# Point defects in crystals that contain gallium: calculated maximum shift of a host atom and defect formation energy

For 14 point defects in crystals that contain gallium, the maximum shift of a host atom and defect formation energy listed here were calculated with PBE, using the unnamed plane-wave code.

| crystal | crystal structure | defect | max. shift of a host atom (Å) | defect formation energy (eV) |
|---|---|---|---|---|
| YGa2N3 | P3m1 | Y vacancy, cell of 23 atoms | 1.7 | 4.54 |
| AlGaPN | P3m1 | P interstitial, +0.8% biaxial strain in the (0001) plane, cell of 33 atoms | 1.0 | 2.52 |
| GaIn2SbAs2 | P3m1 | As interstitial, cell of 37 atoms | 1.0 | 2.23 |
| Ga4AsP3 | Amm2 | P interstitial, cell of 33 atoms | 0.8 | 3.31 |
| AlGaIn4N6 | Cm | N interstitial, cell of 37 atoms | 0.6 | 2.98 |
| GaInP2 | Pmn2_1 | P vacancy (next to 1 Ga and 3 In), −2.25% biaxial strain in the (001) plane, cell of 31 atoms | 0.5 | 2.11 |
| AlGaIn2Sb4 | Cm | Al vacancy, cell of 31 atoms | 0.4 | 2.30 |
| GaB6As | C2 | B vacancy (site 3 of 12), cell of 31 atoms | 0.3 | 2.04 |
| Al2Ga3In3N8 | Cm | Ga vacancy (site 2 of 3), cell of 31 atoms | 0.3 | 6.53 |
| Al3Ga2InN6 | P3m1 | Al-on-In antisite, cell of 48 atoms | 0.2 | −3.65 |
| GaInN2 | Cm | Ga interstitial, cell of 37 atoms | 0.2 | 5.30 |
| GaAlN2 | Cm | N vacancy (site 1 of 4), −3.6% biaxial strain in the (100) plane, cell of 31 atoms | 0.1 | 4.18 |
| Sc2Ta2GaAs | F222 | As vacancy, cell of 35 atoms | 0.1 | 4.00 |
| GaInSbAs | P3m1 | In-on-Sb antisite (next to 3 Ga and 1 In), cell of 36 atoms | 0.1 | 1.32 |

Across these crystals, the defect formation energy does not follow the maximum shift of a host atom in any evident way. The energies listed are for neutral defects, with atoms exchanged with the pure elements.